Calculated density, volume per atom and density of states near the Fermi level for crystals of space group P2/m

What follows is a table of density, volume per atom and density of states near the Fermi level for 11 crystals of space group P2/m, computed with PBE in VASP 6.6.1. Unlike the other columns, the mean atomic mass is simply worked out from the formula and is not a computed result.

| crystal | density (g/cm³) | volume per atom (Å³) | mean atomic mass (u) | DOS within 0.2 eV of the Fermi level (states/eV per atom) |
|---|---|---|---|---|
| AgAu3Sn4 | 10.212 | 23.86 | 147 | 0.37 |
| LaAlAu3Si | 10.928 | 19.88 | 131 | 0.37 |
| Al5Cu | 3.513 | 15.63 | 33 | 0.38 |
| NiCu5 | 8.864 | 11.75 | 63 | 0.44 |
| HfWMo2N4 | 12.012 | 10.54 | 76 | 0.45 |
| CoBiTe | 9.632 | 22.73 | 132 | 0.56 |
| In3Ni4Ag3 | 8.640 | 17.35 | 90 | 0.60 |
| TaW | 17.736 | 17.08 | 182 | 0.77 |
| Ta5W3 | 17.392 | 17.38 | 182 | 0.80 |
| RuMo7 | 10.292 | 15.58 | 97 | 0.91 |
| Au3Pd2Pt2Rh | 16.665 | 16.15 | 162 | 1.24 |

The density and the mean atomic mass mostly move together in this table, with a higher density usually meaning a higher mean atomic mass. Compare HfWMo2N4 with CoBiTe: the density is 12.012 g/cm³ for HfWMo2N4 and 9.632 g/cm³ for CoBiTe, so HfWMo2N4 has the higher density. Even so, its mean atomic mass of 76 u is lower than the 132 u of CoBiTe. CoBiTe has the heavier atoms, yet it is the less dense of the two. That is because its volume per atom is larger: 22.73 Å³ for CoBiTe compared with 10.54 Å³ for HfWMo2N4. Since density is mean atomic mass divided by volume per atom, this is enough to account for it. A further case is LaAlAu3Si compared with AgAu3Sn4. Its density is higher, 10.928 g/cm³ rather than 10.212 g/cm³, while its mean atomic mass is lower, 131 u rather than 147 u. It may look odd that AgAu3Sn4 is less dense than LaAlAu3Si when its atoms are heavier. The explanation is that they take up more room, 23.86 Å³ per atom against 19.88 Å³. Density is mean atomic mass over volume per atom, so the extra volume more than makes up for the extra mass. TaW has the highest density in the table, at 17.736 g/cm³. The lowest density belongs to Al5Cu, at 3.513 g/cm³. Averaged over the 3 crystals that contain tungsten, the density is 15.713 g/cm³. For the remaining crystals the mean is 9.843 g/cm³.